For 13 crystals of space group P-6m2, the volume per atom and elastic constant C11 listed in the table are results of calculations carried out with UPET 0.3.1 at the PET-OMAD-S level.

| crystal | volume per atom (Å³) | C11 (GPa) |
|---|---|---|
| La2Be3P4 | 21.73 | 98.01 |
| Sc3Hf | 22.91 | 98.17 |
| K2Be2BiAs | 25.50 | 98.64 |
| Ti2P4Te | 23.81 | 101.03 |
| K2Be2AsP | 21.23 | 127.66 |
| Zr2TiNb3 | 18.72 | 166.28 |
| Ti4HgPbC2 | 14.78 | 256.72 |
| Zr5MoN6 | 11.36 | 421.81 |
| TaNb4C5 | 11.33 | 428.27 |
| ZrTaNb2N4 | 10.74 | 483.90 |
| NbMoN2 | 10.26 | 500.94 |
| TaW4CN4 | 10.25 | 565.55 |
| Ta2VN3 | 9.96 | 578.55 |

The largest volume per atom in the set belongs to K2Be2BiAs (25.50 Å³), and the smallest to Ta2VN3 (9.96 Å³). The data suggest that the volume per atom is generally smaller in crystals whose elastic constant C11 is higher. One departure from the trend concerns K2Be2BiAs and La2Be3P4. Although the elastic constant C11 of K2Be2BiAs is higher, at 98.64 GPa compared with 98.01 GPa, its volume per atom is larger, 25.50 Å³ against 21.73 Å³. For the 5 crystals that contain nitrogen, the mean volume per atom comes to 10.51 Å³, and for the remaining crystals to 20.00 Å³.